## Computed minimum direct gaps of selected crystals of two elements

Listed here are 9 crystals of two elements with their minimum direct gaps. The values were calculated with TPSS, using VASP 6.6.1. Structural relaxation had been carried out earlier with PBE. The mean atomic mass is not a calculated result but follows directly from the formula.

```
crystal,minimum direct gap (eV),mean atomic mass (u)
Si3N4 (P6_3/m),4.58,20
Si3N4 (I-43d),4.26,20
ZrO2 (fluorite),3.82,41
SiC (R3m),2.91,20
CeO2 (fluorite),2.04,57
Ge3N4 (P6_3/m),1.88,39
RbAu (CsCl type),1.86,141
Ge3N4 (I-43d),1.64,39
Ta3N5 (Cmcm),1.50,77
```

- There is a general tendency for the mean atomic mass to be lower in crystals with a larger minimum direct gap.
- One exception is CeO2: its minimum direct gap of 2.04 eV is larger than the 1.64 eV of Ge3N4 (I-43d), but its mean atomic mass, 57 u, is higher than that of Ge3N4 (I-43d), 39 u.
- No crystal in the table exceeds the minimum direct gap of Si3N4 (P6_3/m), which is 4.58 eV, and none falls below that of Ta3N5, which is 1.50 eV.
- The 3 crystals that contain silicon have a mean minimum direct gap of 3.92 eV, against 2.12 eV for the others.